The table lists band gap and effective hole mass for 10 crystals of three elements, calculated with MS2 in VASP. Structures were relaxed beforehand with PBEsol.

| crystal | structure | band gap (eV) | hole mass (mₑ) |
|---|---|---|---|
| B2PN | P-4m2 | 0.784 | 0.31 |
| Si3CO8 | C2 | 6.380 | 2.22 |
| Pb2SeS | Fd-3m | 0.341 | 0.11 |
| CaMoS4 | I4_1/a | 0.643 | 1.08 |
| Hf3GeO8 | C2/m | 2.685 | 1.95 |
| Sr2ZrO4 | I4/mmm | 3.502 | 1.48 |
| Ga3InP4 | R3m | 1.521 | 0.28 |
| Si4PbC5 | I-4 | 2.205 | 1.44 |
| Si4GeC5 | I-4 | 1.758 | 0.48 |
| CaCO3 | R-3c | 5.621 | 2.71 |

A larger band gap tends to go with a larger effective hole mass in this set. The trend breaks for Ga3InP4 and CaMoS4. Although the band gap of Ga3InP4 is larger, at 1.521 eV against 0.643 eV, its effective hole mass of 0.28 mₑ is smaller than the 1.08 mₑ of CaMoS4.

The effective hole mass is largest for CaCO3 at 2.71 mₑ and smallest for Pb2SeS at 0.11 mₑ. Averaged over the 4 crystals that contain oxygen, the effective hole mass is 2.09 mₑ. The remaining entries average 0.62 mₑ.